## Films that contain silicon: mean nearest-neighbour distance and density of states near the Fermi level

The rows hold 8 films that contain silicon. Their mean nearest-neighbour distance and density of states near the Fermi level are calculated values, obtained with PBEsol in VASP 6.6.1.

| crystal | crystal structure | film | mean nearest-neighbour distance (Å) | DOS within 0.2 eV of the Fermi level (states/eV per atom) |
|---|---|---|---|---|
| CoNi3Si4(010) | Pmc2_1 | 11.3 Å | 2.242 | 0.425 |
| ZrTaSi4(110) | – | 7 Å, Ta at the surface | 2.501 | 0.575 |
| NiSi(100) | – | 8 Å, Si at the surface | 2.262 | 0.583 |
| NiPtSi2(100) | Pmn2_1 | 5.2 Å | 2.288 | 0.437 |
| ThPd2Si2(100) | I4/mmm | 10.4 Å | 2.543 | 0.692 |
| Ti3Ni2Si10(001) | – | 11 Å, Ni at the surface | 2.406 | 0.441 |
| CoNiSi2(110) | P4/mmm | 7.8 Å | 2.332 | 0.585 |
| ZrSi(010) | Pnma | 3.8 Å | 2.549 | 0.619 |

Sort the rows by density of states near the Fermi level, and the mean nearest-neighbour distance mostly rises along with it. Exceptions exist. Take NiSi(100): its density of states near the Fermi level, 0.583 states/eV per atom, is higher than that of Ti3Ni2Si10(001), 0.441 states/eV per atom. Yet its mean nearest-neighbour distance, 2.262 Å, is smaller than that of Ti3Ni2Si10(001), 2.406 Å.